For 12 crystals with the Heusler structure, the table gives lattice parameter a, density of states near the Fermi level and formation energy as calculated with r2SCAN+rVV10 in VASP.

```
crystal  a (Å)  DOS within 0.2 eV of the Fermi level (states/eV per atom)  formation energy (eV/atom)
LiAl2Pt   6.04                                                      0.230                       −0.88
ZrZnIr2   6.29                                                      0.097                       −0.75
LiGa2Pt   6.09                                                      0.222                       −0.66
LiIn2Pt   6.53                                                      0.225                       −0.59
CuPd2Sn   6.25                                                      0.363                       −0.41
ZrZnCu2   6.14                                                      0.307                       −0.25
LiAg2Sn   6.58                                                      0.224                       −0.21
TiNbSi2   6.25                                                      0.947                       −0.20
TiNbAl2   6.38                                                      0.854                       −0.19
V2FeMo    5.90                                                      0.391                       −0.05
V2FeW     5.92                                                      0.400                        0.02
Co2CuSn   5.86                                                      0.658                        0.19
```

On the whole, the crystals with a higher formation energy are also those with a higher density of states near the Fermi level, with some exceptions. Against the trend, the density of states near the Fermi level of V2FeW (0.400 states/eV per atom) is lower than that of TiNbSi2 (0.947 states/eV per atom), even though the formation energy of V2FeW is higher, 0.02 eV/atom against −0.20 eV/atom. For the 3 crystals that contain platinum, the mean formation energy comes to −0.71 eV/atom. The other crystals give a mean of −0.21 eV/atom.